### Calculated band gap and lattice parameter a of crystals of space group P3m1

The table below lists the band gap and lattice parameter a of 19 crystals of space group P3m1, as calculated with PBE+D3(BJ) in SIESTA 5.4.2.

```
crystal,band gap (eV),a (Å)
Al2PN,0.00,3.463
Hg2TeSe,0.00,4.531
AlIn3SbAs3,0.00,4.317
AlGaSbAs,0.00,4.202
In2CS,0.00,3.830
GaAlSb2,0.27,4.346
Ga4TeSe2S,0.40,3.845
In2SeS,0.44,3.986
ZnCdSe2,0.86,4.171
Al4Te2SeS,0.86,3.867
Zn2Cd2SeS3,0.89,3.977
AlGa3In2P6,0.89,3.979
Mg2AsCl,1.37,4.034
MgZnTe2,1.45,4.457
MgCdTe2,1.48,4.593
Al2CS,1.61,3.435
GeSiC2,1.63,3.165
Zn5CdS6,1.87,3.836
MgZn3Se2S2,1.90,3.975
```

For AlGa3In2P6 and MgZn3Se2S2, the lattice parameters a are nearly equal (3.979 Å, 3.975 Å), whereas the band gaps, 0.89 eV and 1.90 eV, differ markedly. For these crystals, knowing the lattice parameter a tells us little about the band gap. For the 4 crystals that contain magnesium, the mean band gap amounts to 1.55 eV, compared with 0.65 eV for the remainder of the table.